Here 11 crystals that contain magnesium are set out with their effective hole mass and mean nearest-neighbour distance. None of these figures is measured: each was computed with optB88-vdW in CP2K.

```
crystal   structure  hole mass (mₑ)  mean nearest-neighbour distance (Å)
MgO          P4/mmm            3.08                                2.006
Mg5ZnO6       P-6m2            2.31                                2.036
MgBrF      P6_3/mmc            1.71                                2.167
MgCN2          R-3m            1.29                                1.484
Mg4ZrN4       P-43m            1.21                                2.133
Mg5ZnO6        Cmmm            0.86                                2.122
MgPbS2          R3m            0.74                                2.560
MgS       rock salt            0.51                                2.621
Mg4As2Se      P-6m2            0.43                                2.571
MgZnSe2       P-4m2            0.32                                2.529
MgZn3Te4       P3m1            0.23                                2.714
```

The largest effective hole mass in the table belongs to MgO, at 3.08 mₑ, and the smallest to MgZn3Te4, at 0.23 mₑ. The mean nearest-neighbour distance and the effective hole mass broadly move in opposite directions: the crystals with a larger mean nearest-neighbour distance are, for the most part, those with a smaller effective hole mass. Compare Mg5ZnO6 (P-6m2) with MgCN2: Mg5ZnO6 (P-6m2) has the larger mean nearest-neighbour distance, 2.036 Å as against 1.484 Å, and yet its effective hole mass (2.31 mₑ) is larger than that of MgCN2 (1.29 mₑ). Taking the 3 crystals that contain oxygen on their own, we find a mean effective hole mass of 2.08 mₑ. For the remainder the mean is 0.81 mₑ.